Using the unnamed code with PBEsol, Poisson's ratio and effective electron mass were computed for 11 crystals of space group I-4, and these values make up the table below.

\begin{tabular}{lrr}
\hline
crystal & Poisson's ratio & electron mass (mₑ) \\
\hline
BeCd4Se5 & 0.342 & 0.1 \\
ZnAg2SiSe4 & 0.371 & 0.1 \\
Zn4BeSe5 & 0.292 & 0.1 \\
AlGaAg2S4 & 0.367 & 0.2 \\
Mg4BeSe5 & 0.337 & 0.2 \\
MgCdSi2P4 & 0.302 & 0.4 \\
Li2BeSnS4 & 0.297 & 0.4 \\
ZrZnCu2Se4 & 0.411 & 0.6 \\
LiAgB2Te4 & 0.324 & 0.7 \\
Ba2SiGeN4 & 0.322 & 1.3 \\
YScV2O8 & 0.346 & 2.1 \\
\hline
\end{tabular}

If the crystals are sorted by effective electron mass, the Poisson's ratio column does not follow in any clear way. Among the crystals, 5 contain selenium. Their mean effective electron mass is 0.2 mₑ, while that of the others is 0.8 mₑ.